### Computed minimum direct gaps across crystals that contain zinc

This table holds calculated minimum direct gaps for 11 crystals that contain zinc. The method was SCAN, and the program was VASP. Before these calculations, the geometries were relaxed with r2SCAN. Mean atomic mass is a property of the formula, not an output of the calculations.

| crystal | mean atomic mass (u) | minimum direct gap (eV) |
|---|---|---|
| KZn4As3 (P4/mmm) | 66 | 0.259 |
| ZnAg2O4 (I4_1/a) | 49 | 1.122 |
| MgZn2SnO4 (C2/m) | 42 | 1.629 |
| ZnAu2O4 (I4_1/a) | 75 | 1.652 |
| CdZnS2 (P-4m2) | 60 | 1.866 |
| MgZn3O4 (R-3m) | 36 | 2.203 |
| MgZnO2 (Pmc2_1) | 30 | 2.582 |
| Zn2As2O7 (C2/m) | 36 | 2.987 |
| Ta2Zn4O9 (P-3c1) | 51 | 3.523 |
| MgZnO2 (I4_1/amd) | 30 | 3.806 |
| MgZnAl4O8 (Cm) | 23 | 4.031 |

The minimum direct gap is largest for MgZnAl4O8 and smallest for KZn4As3. The two values are 4.031 eV and 0.259 eV. A larger minimum direct gap usually goes with a lower mean atomic mass in this table. Ta2Zn4O9 goes against this. Its minimum direct gap is larger than that of MgZn3O4 (3.523 eV against 2.203 eV). Yet its mean atomic mass is higher (51 u against 36 u). The minimum direct gap hardly separates MgZn2SnO4 (1.629 eV) from ZnAu2O4 (1.652 eV). The mean atomic mass does, at 42 u and 75 u.